**Density, minimum optical phonon frequency, lattice parameter c and maximum zone-centre phonon frequency without LO shift for a set of crystals of space group I-42d that contain selenium**

Here are calculated values for 8 crystals of space group I-42d that contain selenium, covering density, minimum optical phonon frequency, lattice parameter c and maximum zone-centre phonon frequency without LO shift, obtained with PET-OMat-S using UPET.

```
crystal  density (g/cm³)  min. optical phonon at Γ (cm⁻¹)    c (Å)  max. phonon at Γ, no LO shift (cm⁻¹)
Hg2SeS              7.37                             22.4  12.2574                                 237.5
TlCuSe2             6.66                             44.6  11.9083                                 184.9
InAgSe2             5.45                             28.9  12.0128                                 191.9
GaCuSe2             5.34                             59.5  11.2321                                 229.5
GeSe2               4.26                             46.3   9.5295                                 280.5
MgZnSe2             4.07                             73.3  11.6970                                 284.2
LiGaSe2             4.05                             72.1  11.0166                                 332.6
NaGaSe2             3.76                             51.6   9.9978                                 239.1
```

Crystals with a higher density tend to have a larger lattice parameter c as well, though the trend is not strict. The trend breaks for GeSe2 relative to LiGaSe2, where a higher density (4.26 g/cm³ rather than 4.05 g/cm³) comes with a lattice parameter c that is smaller, namely 9.5295 Å rather than 11.0166 Å. Looking at the density, the extremes are Hg2SeS at 7.37 g/cm³ and NaGaSe2 at 3.76 g/cm³.